# Table: elastic constant C13, formation energy, elastic constant C44 and elastic constant C12 of crystals of space group P-6m2

Calculations with PET-OMat-S in UPET gave the elastic constant C13, formation energy, elastic constant C44 and elastic constant C12 listed here. The table holds 16 crystals of space group P-6m2.

| crystal | C13 (GPa) | formation energy (eV/atom) | C44 (GPa) | C12 (GPa) |
|---|---|---|---|---|
| Co2Pd2SiGe | 99.09 | -0.190 | 33.8 | 336 |
| V2CuAuTe4 | 44.36 | -0.099 | 7.8 | 32 |
| NiCu11 | 93.26 | 0.010 | 42.3 | 126 |
| BaLu2Zr | 16.29 | 0.245 | 2.8 | 33 |
| ScNbFe4 | 72.77 | -0.187 | 52.5 | 68 |
| SrPbP | 4.78 | -0.421 | 16.3 | 88 |
| Ni2BiAs | 92.70 | -0.077 | 28.8 | 82 |
| Hf4AlGeC2 | 77.39 | -0.792 | 104.7 | 86 |
| TiZnIn2N4 | 72.75 | -0.270 | 55.9 | 161 |
| Mn2Fe9Co | 61.67 | 0.048 | 108.9 | 97 |
| LaCdGe | 28.60 | -0.528 | 41.0 | 49 |
| TaMn6Al3As3 | 36.14 | -0.243 | 78.4 | 95 |
| ScZnSi | 69.40 | -0.507 | 70.0 | 64 |
| AgAu4Pd | 75.56 | -0.022 | 4.9 | 133 |
| K3Na3Bi2 | 4.35 | -0.334 | 3.7 | 17 |
| K3In3Bi2 | 10.93 | -0.117 | 3.9 | 28 |

There is a tendency here. A higher elastic constant C12 mostly means a higher elastic constant C13. The tendency does not hold for SrPbP and V2CuAuTe4. The elastic constant C12 is 88 GPa for SrPbP and 32 GPa for V2CuAuTe4. The elastic constant C13 is 4.78 GPa for SrPbP and 44.36 GPa for V2CuAuTe4, so lower for SrPbP. The mean elastic constant C12 is 157 GPa for the 3 crystals that contain germanium, and 79 GPa for the others. Co2Pd2SiGe has the highest elastic constant C12, at 336 GPa. K3Na3Bi2 has the lowest, at 17 GPa.